### Minimum direct gap and ionisation energy calculated for films with (010) faces

Listed below are 11 films with (010) faces together with their minimum direct gap and ionisation energy. Each value comes from a calculation with optB88-vdW in SIESTA 5.4.2. The crystal structures had been relaxed with PBE before these calculations were run.

```
crystal	crystal structure	film	minimum direct gap (eV)	ionisation energy (eV)
TiO2(010)	Pbca	13.9 Å	2.23	7.791
Ta2O5(010)	Cmmm	19.7 Å	1.81	5.693
MgSiN2(010)	Pna2_1	16.2 Å	3.32	5.586
MgZnO2(010)	Cm	5.0 Å	2.23	5.543
Al2GaP3(010)	Cc	5.8 Å	0.48	5.538
AlGaInP3(010)	Imm2	8.0 Å	1.60	5.450
AlGa2As3(010)	Imm2	18.3 Å	1.04	5.192
ScAlGaN3(010)	Imm2	8.8 Å	1.96	4.682
SiGe5(010)	Imm2	18.2 Å, H-capped	0.68	4.497
BaGa2As2(010)	P2_1/c	20.2 Å	0.78	4.241
Lu2In3N5(010)	Immm	9.5 Å	0.31	4.140
```

In most cases, a higher ionisation energy goes together with a larger minimum direct gap. Compare Al2GaP3(010) and ScAlGaN3(010): the ionisation energy is higher for Al2GaP3(010) (5.538 eV as opposed to 4.682 eV), yet the minimum direct gap of Al2GaP3(010) is smaller, at 0.48 eV against 1.96 eV. Two crystals with nearly equal ionisation energy are Ta2O5(010) (5.693 eV) and MgSiN2(010) (5.586 eV). Their minimum direct gap still differs clearly: 1.81 eV for Ta2O5(010), 3.32 eV for MgSiN2(010). Averaged over the 3 crystals that contain oxygen, the minimum direct gap is 2.09 eV, compared with 1.27 eV for the rest.